We calculated the elastic constant C12, transverse speed of sound and mean nearest-neighbour distance of 13 crystals of space group Fd-3m that contain oxygen with PBEsol in VASP and list the results below.

```json
[
  {"crystal": "MoO2", "C12 (GPa)": 81.39, "transverse speed of sound (km/s)": 2.25, "mean nearest-neighbour distance (Å)": 2.04},
  {"crystal": "Ta2Hg2O7", "C12 (GPa)": 122.75, "transverse speed of sound (km/s)": 2.75, "mean nearest-neighbour distance (Å)": 2.05},
  {"crystal": "Ta2Zn2O7", "C12 (GPa)": 88.27, "transverse speed of sound (km/s)": 3.12, "mean nearest-neighbour distance (Å)": 2.02},
  {"crystal": "CsAlO2", "C12 (GPa)": 83.52, "transverse speed of sound (km/s)": 3.15, "mean nearest-neighbour distance (Å)": 2.16},
  {"crystal": "RbAlO2", "C12 (GPa)": 84.79, "transverse speed of sound (km/s)": 3.35, "mean nearest-neighbour distance (Å)": 2.14},
  {"crystal": "Lu2Zr2O7", "C12 (GPa)": 107.48, "transverse speed of sound (km/s)": 3.45, "mean nearest-neighbour distance (Å)": 2.11},
  {"crystal": "Cd2Sb2O7", "C12 (GPa)": 115.29, "transverse speed of sound (km/s)": 3.50, "mean nearest-neighbour distance (Å)": 2.05},
  {"crystal": "Nb2Cd2O7", "C12 (GPa)": 108.80, "transverse speed of sound (km/s)": 3.60, "mean nearest-neighbour distance (Å)": 2.04},
  {"crystal": "V2Cd2O7", "C12 (GPa)": 133.85, "transverse speed of sound (km/s)": 3.89, "mean nearest-neighbour distance (Å)": 1.94},
  {"crystal": "MnO2", "C12 (GPa)": 78.34, "transverse speed of sound (km/s)": 3.94, "mean nearest-neighbour distance (Å)": 1.90},
  {"crystal": "Lu2Si2O7", "C12 (GPa)": 138.66, "transverse speed of sound (km/s)": 4.28, "mean nearest-neighbour distance (Å)": 1.88},
  {"crystal": "Sc2Ti2O7", "C12 (GPa)": 116.15, "transverse speed of sound (km/s)": 4.89, "mean nearest-neighbour distance (Å)": 1.98},
  {"crystal": "Al2Si2O7", "C12 (GPa)": 104.50, "transverse speed of sound (km/s)": 4.94, "mean nearest-neighbour distance (Å)": 1.81}
]
```

The mean nearest-neighbour distance ranges from 1.81 Å for Al2Si2O7 to 2.16 Å for CsAlO2. Ordered by transverse speed of sound, the crystals fall roughly into the reverse order of mean nearest-neighbour distance. RbAlO2 is an exception: its transverse speed of sound is higher than that of MoO2 (3.35 km/s against 2.25 km/s), yet its mean nearest-neighbour distance is larger (2.14 Å against 2.04 Å).